For 13 point defects in crystals that contain aluminium, the table shows the distance to the site's neighbours and change in volume per atom. These were obtained from MACE-MPA-0+D3(BJ) calculations in MACE.

```
crystal     crystal structure                      defect  mean distance to neighbours (Å)  change in volume (%)
ZnAl4SnO8                C2/m                     6.25% N                           1.9160                -2.050
AlGaH6                   Imma  Hg-doped, cell of 32 atoms                           1.9212                 6.386
VCr2AlO6                   R3  Ga-doped, cell of 40 atoms                           2.0063                 0.831
AlGaO3                    R32                      25% Zn                           2.0790                 3.114
NbAlO4                   Pnc2  Zn-doped, cell of 24 atoms                           2.1282                 3.346
AlGa2AsP2                P3m1  Si-doped, cell of 24 atoms                           2.3648                -0.053
Ga3AlAs4                   Pm  Si-doped, cell of 32 atoms                           2.3936                -1.087
AlGaInP3                 P3m1  Cd-doped, cell of 36 atoms                           2.5625                 1.344
AlGa2As3                 P3m1  Mg-doped, cell of 36 atoms                           2.5625                 1.114
Al7As6P                  Imm2  Cd-doped, cell of 28 atoms                           2.5975                 2.310
GaAlAs2                  P3m1  Cd-doped, cell of 36 atoms                           2.6167                 1.409
AlGaIn2Sb4               Amm2  Zn-doped, cell of 32 atoms                           2.6426                -1.326
AlGaInAs3                P3m1  Sn-doped, cell of 24 atoms                           2.6490                 1.805
```

The change in volume per atom does not follow the distance to the site's neighbours in any clear way in this table.